Crystals that contain scandium compared by formation energy, band gap and mean nearest-neighbour distance

Take 9 crystals that contain scandium. Their formation energy, band gap and mean nearest-neighbour distance were worked out with PBEsol in GPAW, and that is what the table shows. The mean atomic mass is just the formula worked out, not something the calculations produce.

| crystal | structure | formation energy (eV/atom) | band gap (eV) | mean nearest-neighbour distance (Å) | mean atomic mass (u) |
|---|---|---|---|---|---|
| Sc3AlO6 | R3 | -3.44 | 4.37 | 1.9757 | 25.78 |
| Sc2CuAg | P4mm | -0.16 | 0.00 | 2.7801 | 65.33 |
| LiScSe2 | P-6m2 | -1.41 | 0.63 | 2.6218 | 52.46 |
| Sc2BeP2Te | P-6m2 | -0.77 | 0.24 | 2.3559 | 48.08 |
| Sc3AlC | Pm-3m | -0.63 | 0.00 | 2.4189 | 34.77 |
| Sc6AlGaC2 | P4/mmm | -0.67 | 0.00 | 2.4075 | 39.05 |
| Sr2ScTaO6 | P4/mmm | -3.21 | 1.33 | 2.1285 | 49.71 |
| Sc2InN3 | C2/c | -1.29 | 1.31 | 2.2185 | 41.13 |
| ScReC2 | P6_3/mmc | -0.44 | 0.00 | 2.1667 | 63.80 |

The 3 crystals that contain carbon have a mean band gap of 0.00 eV, while the others average 1.31 eV. Looking across the table, a higher formation energy tends to come with a smaller band gap. The tendency does not hold for every pair. Sc2InN3 has the higher formation energy (-1.29 eV/atom against -1.41 eV/atom for LiScSe2), yet its band gap of 1.31 eV is larger than that of LiScSe2, at 0.63 eV.

With PBEsol, the calculated band gaps are usually smaller than the measured values. Calculations like these can't show whether every one of these crystals can be made, and some are known only on paper.